The table lists the maximum atomic spin moments of 14 crystals that contain gadolinium, as calculated with r2SCAN in VASP 6.6.1. All calculations were performed on structures previously relaxed with PBEsol. The values of mean atomic mass were obtained from the formula, not from the calculations.

```
crystal,mean atomic mass (u),max. spin moment of an atom (μB)
GdZn (CsCl type),111.31,6.995
Gd2SiGe (Amm2),103.80,6.941
GdNi2 (cubic Laves),91.55,6.823
LaGdPt4 (F-43m),179.41,6.809
GdYSi4 (I-4m2),59.75,6.789
GdN (NiAs type),85.63,6.787
GdN (zinc blende),85.63,6.776
GdCo3B2 (P6/mmm),59.28,6.770
NaGdSeS (R3m),72.82,6.768
Gd2O3 (P6/mmm),72.50,6.758
Gd2MoSiO8 (I-4),47.21,6.753
Gd2WSiO8 (I-4),54.53,6.753
GdLuO3 (P3m1),76.04,6.746
GdNi5 (P6/mmm),75.12,6.744
```

The largest maximum atomic spin moment in the table is found for GdZn (6.995 μB), the smallest for GdNi5 (6.744 μB). A tendency is seen for the mean atomic mass to rise with the maximum atomic spin moment: a larger maximum atomic spin moment mostly goes with a higher mean atomic mass.

One exception is given by GdCo3B2, whose maximum atomic spin moment (6.770 μB) is larger than that of GdLuO3 (6.746 μB) while its mean atomic mass (59.28 u) is lower than that of GdLuO3 (76.04 u). Averaged over the 4 crystals that contain oxygen, the maximum atomic spin moment is 6.753 μB, while the remaining crystals average 6.820 μB.